## Crystals of two elements compared by volume per atom and formation energy

Here 12 crystals of two elements appear with their volume per atom and formation energy, each computed with PBEsol using the unnamed plane-wave code.

| crystal | volume per atom (Å³) | formation energy (eV/atom) |
|---|---|---|
| Sc2S3 (C2/m) | 20.63 | -1.9293 |
| MnNi2 (I4/mmm) | 10.30 | 0.0021 |
| Pt4B3 (C2/c) | 11.69 | -0.0900 |
| Sb2Se3 (P6_1) | 30.24 | -0.1313 |
| SiGe3 (P-3m1) | 21.99 | 0.0158 |
| Ge2Sb (P2) | 21.59 | 0.1822 |
| SrY (Cmmm) | 38.14 | 0.2501 |
| Zn3In2 (R-3m) | 19.97 | 0.0965 |
| W5Mo4 (P-3m1) | 15.52 | -0.0108 |
| CoPt3 (Cu3Au type) | 14.04 | -0.0522 |
| AuSn (Cmcm) | 21.48 | -0.1815 |
| PdPt4 (C2/m) | 14.92 | -0.0185 |

The volume per atom peaks at 38.14 Å³ for SrY and bottoms out at 10.30 Å³ for MnNi2. Knowing the volume per atom tells us little about the formation energy here. Averaged over the 3 crystals that contain platinum, the volume per atom is 13.55 Å³. The remaining crystals average 22.21 Å³.